Bulk modulus, shear modulus, density and mean nearest-neighbour distance of crystals of three elements

The table lists the bulk modulus, shear modulus, density and mean nearest-neighbour distance of 6 crystals of three elements, calculated with PBE+D3(BJ) in VASP 6.6.1.

```
crystal  structure  bulk modulus (GPa)  shear modulus (GPa)  density (g/cm³)  mean nearest-neighbour distance (Å)
LiBiI4        C2/m                  15                    8            5.533                               2.9957
In2PBr         R3m                  22                    9            4.394                               2.7132
BiSbS3         R3m                  38                   25            5.783                               2.7349
Al2BiAs      P-4m2                  56                   30            5.173                               2.5590
Bi2S2O      P4/nmm                  70                   32            7.659                               2.5080
SrMg3O4      Pm-3m                 128                   90            3.916                               2.2832
```

In most pairs of crystals, the one with the larger mean nearest-neighbour distance has the lower shear modulus. BiSbS3 and In2PBr go against this tendency: BiSbS3 has the larger mean nearest-neighbour distance (2.7349 Å against 2.7132 Å), yet its shear modulus is higher (25 GPa against 9 GPa).